**Comparison of crystals that contain titanium by elastic constant C44 and minimum optical phonon frequency**

We calculate elastic constant C44 and minimum optical phonon frequency for 10 crystals that contain titanium with SevenNet-0, using SevenNet, and list them below. Mean atomic masses come from the chemical formulas, not from the calculations.

```
crystal   structure  C44 (GPa)  mean atomic mass (u)  min. optical phonon at Γ (cm⁻¹)
Hf2TiN2         R3m         28                  86.6                               69
TiMoGe          R3m         43                  72.1                              139
TiCu2Ag       F-43m         21                  70.7                               87
TiTaSiC         R3m         83                  67.2                              171
TiNiCu2       F-43m         33                  58.4                              127
TiFeCoNi       P4mm         53                  55.3                              169
TiTaO4        I-4m2         31                  48.8                               83
Ti3TaC4       Pm-3m        112                  46.6                              145
TiAl2Co      I4/mmm         20                  40.2                              -96
TiSnH6        Fm-3m          4                  21.6                             -147
```

Crystals with a higher minimum optical phonon frequency tend to have a higher elastic constant C44 as well. Not every pair follows the rule. The minimum optical phonon frequency of TiCu2Ag is higher than that of Hf2TiN2, 87 cm⁻¹ against 69 cm⁻¹, yet its elastic constant C44, 21 GPa, is lower than that of Hf2TiN2, 28 GPa.

Negative entries in the table mark imaginary frequencies. They show that this form of the structure is not stable.